The table lists the density, density of states near the Fermi level and volume per atom of 13 crystals that contain boron, calculated with PBE+D3(BJ) in VASP. The formula alone determines the mean atomic mass given in the table.

| crystal | mean atomic mass (u) | density (g/cm³) | DOS within 0.2 eV of the Fermi level (states/eV per atom) | volume per atom (Å³) |
|---|---|---|---|---|
| InBBiAs (R3m) | 102 | 7.77 | 0.365 | 21.9 |
| AlBSb2 (R3m) | 70 | 4.99 | 0.058 | 23.4 |
| VSiBC (R3m) | 25 | 4.67 | 0.428 | 9.0 |
| InB3P2N2 (Cm) | 30 | 3.81 | 0.153 | 12.9 |
| Al2B3PN4 (R3m) | 17 | 3.25 | 0.063 | 8.8 |
| B4AsN3 (Imm2) | 20 | 3.06 | 0.056 | 10.9 |
| VGeBC (R3m) | 37 | 5.29 | 0.585 | 11.5 |
| InBSbN (R3m) | 65 | 6.28 | 0.136 | 17.3 |
| InBAsN (Cm) | 54 | 5.22 | 0.390 | 17.1 |
| InBPN (Cm) | 43 | 4.41 | 0.332 | 16.1 |
| InBP2 (P-3m1) | 47 | 4.44 | 0.233 | 17.5 |
| In2B3PN4 (R3m) | 35 | 5.70 | 0.201 | 10.2 |
| Al2B2Sb3P (P-6m2) | 59 | 4.85 | 0.403 | 20.2 |

As a rule, a higher mean atomic mass goes with a higher density, though not in every case. An exception: Al2B2Sb3P, with mean atomic mass 59 u, has a density of 4.85 g/cm³, while In2B3PN4, with mean atomic mass 35 u, has 5.70 g/cm³. So Al2B2Sb3P has the higher mean atomic mass, but its density is lower. Al2B2Sb3P is less dense than In2B3PN4 although its atoms are heavier. The reason is that they take up more room: 20.2 Å³ against 10.2 Å³ per atom. Of all entries, InBBiAs has the highest density, at 7.77 g/cm³, and B4AsN3 the lowest, at 3.06 g/cm³.